The following table collects calculated values of the formation energy, Young's modulus and minimum optical phonon frequency for 8 crystals that contain indium. Each value was obtained with SevenNet-0, as implemented in SevenNet 0.13.0.

| crystal | structure | formation energy (eV/atom) | Young's modulus (GPa) | min. optical phonon at Γ (cm⁻¹) |
|---|---|---|---|---|
| Ga2In3Sb2As3 | R3m | -0.191 | 43.63 | 27.78 |
| GaInAsN | I2_12_12_1 | -0.007 | 49.78 | 41.49 |
| AlIn4As5 | I-4 | -0.285 | 51.42 | 61.82 |
| GaIn3As4 | P-43m | -0.251 | 52.55 | 61.80 |
| Ga2In2SbP3 | Pm | -0.224 | 53.87 | 41.03 |
| Al3InO6 | Cm | -2.631 | 176.32 | 116.05 |
| Al4InN5 | R3m | -1.059 | 226.10 | 83.52 |
| Zr3InN4 | Pm-3m | -1.118 | 235.49 | 78.87 |

The formation energy ranges from -2.631 eV/atom for Al3InO6 to -0.007 eV/atom for GaInAsN. A higher minimum optical phonon frequency usually goes together with a lower formation energy in this table. The tendency does not hold for GaInAsN and Ga2In3Sb2As3: GaInAsN has the higher minimum optical phonon frequency, 41.49 cm⁻¹ against 27.78 cm⁻¹, but a higher formation energy, -0.007 eV/atom against -0.191 eV/atom. A mean formation energy of -0.168 eV/atom is found for the 4 crystals that contain gallium. The rest of the table gives a mean of -1.273 eV/atom.

Whether each of these crystals can actually be made is not shown by such calculations. Some are known only on paper.